Crystals of space group P4/mmm: Fermi velocity and mean nearest-neighbour distance

We report calculated Fermi velocity and mean nearest-neighbour distance for 9 crystals of space group P4/mmm. Calculations used AM05 in Quantum ESPRESSO 7.5.

\begin{tabular}{lrr}
\hline
crystal & mean Fermi velocity (×10⁵ m/s) & mean nearest-neighbour distance (Å) \\
\hline
TiTaN2 & 8.183 & 2.1412 \\
LiInO & 7.395 & 2.1565 \\
NbVMo2 & 6.843 & 2.7014 \\
InHgO & 7.106 & 2.4221 \\
InAgO & 7.079 & 2.2680 \\
TiNiSi2 & 4.159 & 2.5623 \\
NiRuSi2 & 4.778 & 2.4500 \\
NbRuMo2 & 3.852 & 2.7093 \\
TaNbRu2 & 4.145 & 2.6927 \\
\hline
\end{tabular}

Crystals with a larger mean nearest-neighbour distance tend to have a lower Fermi velocity. NbVMo2 deviates from this trend: its mean nearest-neighbour distance (2.7014 Å) exceeds that of TiNiSi2 (2.5623 Å), yet its Fermi velocity (6.843 ×10⁵ m/s) is higher than that of TiNiSi2 (4.159 ×10⁵ m/s).